A computational survey of band gaps in crystals that contain sulfur

For 8 crystals that contain sulfur, the band gaps were determined by calculation. The method was RPBE and the code was SIESTA. The geometries used here were obtained from earlier relaxations with PBEsol. The column for mean atomic mass is taken from the formula and is not a result of the calculations.

| crystal | band gap (eV) | mean atomic mass (u) |
|---|---|---|
| Pb2SeS (R-3m) | 0.425 | 131.36 |
| Lu4S3O3 (Pm) | 2.217 | 84.41 |
| ZnPbS2 (R-3m) | 0.233 | 84.17 |
| VIn2CS (P-6m2) | 0.000 | 64.93 |
| Ge2SeS (R-3m) | 0.000 | 64.07 |
| Ti2GaTlS6 (Pmm2) | 0.204 | 56.22 |
| Ba2Fe2S2OF2 (I4/mmm) | 0.000 | 56.05 |
| TiS2 (fluorite) | 0.000 | 37.33 |

Comparing Lu4S3O3 with ZnPbS2, the mean atomic mass is almost unchanged (84.41 u and 84.17 u), yet the band gap separates them clearly, with 2.217 eV and 0.233 eV. In broad terms, the band gap tends to be larger where the mean atomic mass is higher. Comparing VIn2CS with Ti2GaTlS6 illustrates a departure from the trend. With a mean atomic mass of 64.93 u against 56.22 u, VIn2CS might be expected to follow the pattern, yet its band gap of 0.000 eV is smaller than the 0.204 eV found for Ti2GaTlS6.

It should be borne in mind that such calculations cannot show whether every crystal considered here can be made, and some are purely hypothetical.